Defect formation energy and outward shift of the neighbours of silicon vacancies

We calculated the defect formation energy and outward shift of the neighbours of 7 silicon vacancies with SevenNet-0, using SevenNet. The results are summarized in the table.

```
crystal    crystal structure                                                                  defect  defect formation energy (eV)  mean outward shift of neighbours (Å)
SiSn                    R-3m                             Si vacancy (next to 4 Sn), cell of 31 atoms                          0.53                                 -0.28
Si3Ge5Sn2               Imm2                              Si vacancy (site 1 of 2), cell of 29 atoms                          1.06                                 -0.32
CaSi2                   R-3m                                            Si vacancy, cell of 47 atoms                          1.87                                 -0.12
Si3H                       –                       Si vacancy (site 2 of 3), sheet, cell of 31 atoms                          2.19                                 -0.58
Si9Sn                    R3m                              Si vacancy (site 6 of 9), cell of 29 atoms                          2.27                                 -0.17
WSiC2                 P6_3mc                                            Si vacancy, cell of 31 atoms                          5.30                                  0.17
SiC                 wurtzite  Si vacancy, +1.5% biaxial strain in the (0001) plane, cell of 35 atoms                          7.05                                  0.20
```

In most cases, a crystal whose defect formation energy is higher also has a larger outward shift of the neighbours. For the Si vacancy in Si3H and the Si vacancy in SiSn, the relation is reversed. The defect formation energy of the Si vacancy in Si3H is higher (2.19 eV against 0.53 eV), but its outward shift of the neighbours is smaller (-0.58 Å against -0.28 Å). The outward shift of the neighbours ranges from -0.58 Å for the Si vacancy in Si3H to 0.20 Å for the Si vacancy in SiC.